Listed here are 12 crystals that contain zinc together with their elastic constant C44 and elastic constant C12. The values come from PBE calculations run in SIESTA.

| crystal | structure | C44 (GPa) | C12 (GPa) |
|---|---|---|---|
| ZnSiN2 | P3m1 | 63.4 | 97 |
| ZnCd2 | I4/mmm | 1.4 | 64 |
| NbZn3 | Cu3Au type | 110.0 | 98 |
| NaZnP | P4/nmm | 27.2 | 10 |
| LuMgZn2 | Heusler | 66.9 | 59 |
| ZnTe | wurtzite | 18.7 | 37 |
| ZnCuSe2 | R3m | 13.0 | 43 |
| ZnTe | zinc blende | 25.3 | 31 |
| MgZnO2 | R3m | 41.3 | 84 |
| MgZnO2 | P-6m2 | 88.8 | 133 |
| ScZn2Au | Heusler | 85.8 | 104 |
| LaZnPO | P4/nmm | 26.5 | 33 |

At 133 GPa, the elastic constant C12 of MgZnO2 (P-6m2) is the highest in the set. At the other end is NaZnP, with 10 GPa. Crystals with a higher elastic constant C12 tend to have a higher elastic constant C44 as well.

The trend does not hold for ZnCd2 and NaZnP. Although ZnCd2 has a higher elastic constant C12 (64 GPa versus 10 GPa), its elastic constant C44 is lower, at 1.4 GPa compared with 27.2 GPa. The 3 crystals that contain magnesium have a mean elastic constant C12 of 92 GPa, while the others have a mean of 57 GPa. A similar elastic constant C12 does not mean a similar elastic constant C44. For ZnSiN2 and NbZn3, the elastic constant C12 is 97 GPa and 98 GPa, while the elastic constant C44 is 63.4 GPa and 110.0 GPa.